**Notes on crystals of space group C2/c: density, band gap and volume per atom**

This table gives the density, band gap and volume per atom of 11 crystals of space group C2/c. The values are results of calculations with PBEsol in VASP.

| crystal | density (g/cm³) | band gap (eV) | volume per atom (Å³) |
|---|---|---|---|
| Co2Os | 15.156 | 0.0 | 11.252 |
| VWN2 | 11.805 | 0.0 | 9.242 |
| TaNb3N4 | 10.259 | 0.0 | 10.434 |
| HfNb2CN2 | 10.164 | 0.0 | 11.009 |
| AlCuAg2 | 8.559 | 0.0 | 14.854 |
| HfTi2CN2 | 8.450 | 0.0 | 10.292 |
| LuNbO4 | 7.834 | 3.5 | 11.724 |
| Sc2Te3 | 6.209 | 0.0 | 25.284 |
| HfMo2O8 | 5.924 | 2.9 | 12.699 |
| MoP4 | 4.584 | 0.0 | 15.927 |
| Na3ICl2 | 2.885 | 3.8 | 25.596 |

The volume per atom and the density tend to move in opposite directions. Where the volume per atom is larger, the density is mostly lower. Co2Os is an exception. Its volume per atom is larger than that of HfTi2CN2 (11.252 Å³ against 10.292 Å³). Yet its density, 15.156 g/cm³, is higher than that of HfTi2CN2, 8.450 g/cm³. Why is Co2Os denser than HfTi2CN2, when its volume per atom is larger? The answer lies in the mean atomic mass, 102.70 u for Co2Os and 52.37 u for HfTi2CN2. Density is this mass divided by the volume per atom. Among these crystals, the volume per atom of Na3ICl2 is largest, namely 25.596 Å³. That of VWN2 is smallest, namely 9.242 Å³. We may divide the table into two groups. The 4 crystals that contain nitrogen have a mean volume per atom of 10.244 Å³. The others have one of 16.762 Å³.